Calculations with rev-vdW-DF2 in VASP 6.6.1 provide the effective hole mass, band gap and mean nearest-neighbour distance of 12 crystals that contain germanium, which are set out in the table below. The mean atomic mass requires no calculation, since it is fixed by the chemical formula alone.

```
crystal        structure  hole mass (mₑ)  mean atomic mass (u)  band gap (eV)  mean nearest-neighbour distance (Å)
Ge2H2O3              R-3            2.69                 27.90            4.2                                 1.63
SiGeS4            I4_1/a            0.96                 38.16            0.9                                 2.18
Ga2Ge2O5           P-3m1            1.09                 40.52            0.7                                 2.13
SiGeP2               R3m            0.51                 40.67            0.9                                 2.29
Ge5O6             P2_1/c            0.99                 41.74            2.1                                 1.91
GeO                 Cmce            1.17                 44.31            1.8                                 1.95
GeSn3S8             P2/m            0.89                 57.10            0.8                                 2.53
GeSnS2              Pma2            0.24                 63.86            0.6                                 2.52
Ge2SeS                Cc            0.43                 64.07            0.9                                 2.49
Ge4TeSeS2           Pmm2            0.12                 70.15            0.3                                 2.50
Ge4Sn4Te2Se5S         Pm            0.40                 90.47            0.6                                 2.67
ScGeBiTe4            R3m            0.24                119.57            0.7                                 2.96
```

On the whole, crystals with a larger effective hole mass tend to have a smaller mean nearest-neighbour distance, although the tendency is not without exceptions. An exception can be seen in Ge4Sn4Te2Se5S compared with Ge4TeSeS2, since Ge4Sn4Te2Se5S has a larger effective hole mass (0.40 mₑ as opposed to 0.12 mₑ) but a larger mean nearest-neighbour distance (2.67 Å as opposed to 2.50 Å). Taken as a group, the 4 crystals that contain oxygen show a mean effective hole mass of 1.48 mₑ, compared with 0.47 mₑ for the others.